For this table we calculated the formation energy, maximum atomic spin moment and degree of spin polarisation near the Fermi level of 8 crystals that contain manganese, using PBEsol as implemented in Quantum ESPRESSO.

```
crystal             formation energy (eV/atom)  max. spin moment of an atom (μB)  degree of spin polarisation (%)
MnNi2Pt3Ru2 (Cmmm)                        0.03                             2.642                              1.6
MnNi2Pt (Cmmm)                           -0.10                             3.424                              8.1
Mn2CrNi3P3 (Amm2)                        -0.60                             2.286                             24.4
MnMoCN (P-6m2)                           -0.29                             1.606                             35.3
Mn2AlCu (Pmmm)                            0.01                             2.628                             35.9
MnCoNi5Pd (Pmm2)                          0.01                             2.998                             42.3
LiMn2AgO4 (Pmm2)                         -1.39                             3.330                             61.7
MnFeB2 (Pmc2_1)                          -0.51                             1.622                             61.9
```

The degree of spin polarisation near the Fermi level does not follow the maximum atomic spin moment in any obvious pattern within this set.